Table: surface energy, minimum direct gap, mean nearest-neighbour distance and ionisation energy of films with (001) faces

This entry records the surface energy, minimum direct gap, mean nearest-neighbour distance and ionisation energy of 12 films with (001) faces. The values came from PBEsol calculations run in Quantum ESPRESSO 7.5.

```
crystal      crystal structure    film  surface energy (J/m²)  minimum direct gap (eV)  mean nearest-neighbour distance (Å)  ionisation energy (eV)
TaInO4(001)               P2/c   7.8 Å                    1.5                      2.7                                 1.93                   6.631
ZrO2(001)             P4_2/mnm   4.8 Å                    2.2                      2.6                                 2.00                   4.696
GeSnO4(001)             P2_1/c   4.9 Å                    1.3                      1.2                                 1.85                   7.393
CsCl(001)            rock salt   3.4 Å                    0.1                      4.5                                 3.44                   5.699
PbSe(001)            rock salt   9.2 Å                    0.3                      0.7                                 2.96                   4.456
YNbO4(001)                P2/c   7.9 Å                    1.0                      3.7                                 1.93                   7.214
SrMgO2(001)               Pnma  16.3 Å                    1.2                      2.9                                 2.11                   5.534
Ag2CO3(001)             P2_1/m   4.9 Å                    0.4                      1.9                                 1.55                   5.807
TiO2(001)                 Pnma  18.0 Å                    0.8                      2.8                                 1.83                   6.649
ScTaO4(001)               C2/m   6.5 Å                    0.7                      4.0                                 1.92                   6.663
CdSnO3(001)               C2/m  14.1 Å                    1.0                      1.0                                 2.06                   6.973
ZrSO(001)                P2_13   5.7 Å                    1.3                      2.4                                 2.11                   5.480
```

No clear relation between the surface energy and the minimum direct gap was seen in this table. CsCl(001) came out with the largest minimum direct gap (4.5 eV), while PbSe(001) had the smallest minimum direct gap (0.7 eV).